# Computed longitudinal speed of sound, volume per atom and bulk modulus of crystals that contain arsenic

The table below lists the longitudinal speed of sound, volume per atom and bulk modulus of 8 crystals that contain arsenic, all calculated with SevenNet-l3i5 in SevenNet 0.13.0.

| crystal | longitudinal speed of sound (km/s) | volume per atom (Å³) | bulk modulus (GPa) |
|---|---|---|---|
| Rb2Cd8AsP5 (P2/m) | 3.2 | 26.640 | 30.0 |
| CdSnAs2 (P-4m2) | 3.6 | 29.571 | 47.7 |
| Zn2SiGeAs4 (Ama2) | 4.2 | 23.084 | 58.0 |
| Ga4SbAsP2 (I-4) | 4.7 | 23.491 | 62.0 |
| AlAs (zinc blende) | 5.4 | 23.575 | 64.5 |
| Al3As2P (Imm2) | 6.1 | 22.458 | 74.5 |
| Al5AsP4 (Imm2) | 7.2 | 21.271 | 83.3 |
| NiAs3 (Im-3) | 4.7 | 18.392 | 97.1 |

Sorting the table by bulk modulus shows the longitudinal speed of sound mostly rising with it, so crystals with a higher bulk modulus usually have a higher longitudinal speed of sound. The tendency does not hold for NiAs3 and Al3As2P. Although the bulk modulus of NiAs3 is higher (97.1 GPa against 74.5 GPa), its longitudinal speed of sound is lower than that of Al3As2P (4.7 km/s against 6.1 km/s). The highest longitudinal speed of sound in the table belongs to Al5AsP4 (7.2 km/s), and the lowest to Rb2Cd8AsP5 (3.2 km/s).